### Summary of computed volume per atom and longitudinal speed of sound for crystals of space group R-3c

The table lists the volume per atom and longitudinal speed of sound of 14 crystals of space group R-3c, calculated with SevenNet-l3i5 in SevenNet.

```
crystal    volume per atom (Å³)  longitudinal speed of sound (km/s)
Ni2CuSn3                  17.89                               3.862
CuAu2Sn3                  22.43                               3.105
In2O3                     13.27                               5.724
Ca4ZrO6                   14.21                               6.093
LiBiO3                    12.58                               4.909
Co2O3                      9.11                               9.182
Sr3LiSbO6                 14.55                               5.433
Sr3LiNbO6                 14.59                               5.630
NbCuO3                    11.45                               6.708
ScInO3                    12.76                               6.096
Al2O3                      8.75                              10.386
Sr4ZrO6                   16.28                               5.372
CuBiO3                    13.94                               4.255
Ga2O3                     10.07                               7.091
```

On the whole, the volume per atom and the longitudinal speed of sound moved in opposite directions: crystals whose volume per atom was larger mostly had a lower longitudinal speed of sound. For Ca4ZrO6 and LiBiO3, the relation was reversed: Ca4ZrO6 had the larger volume per atom (14.21 Å³, compared with 12.58 Å³), yet its longitudinal speed of sound (6.093 km/s) was higher than that of LiBiO3 (4.909 km/s). Another exception concerned Sr3LiNbO6 and CuBiO3. The volume per atom of Sr3LiNbO6, 14.59 Å³, was larger than the 13.94 Å³ of CuBiO3, whereas its longitudinal speed of sound, 5.630 km/s, was higher than the 4.255 km/s found for CuBiO3. Averaged over the 4 crystals that contain copper, the volume per atom was 16.43 Å³, whereas the average over the rest was 12.62 Å³.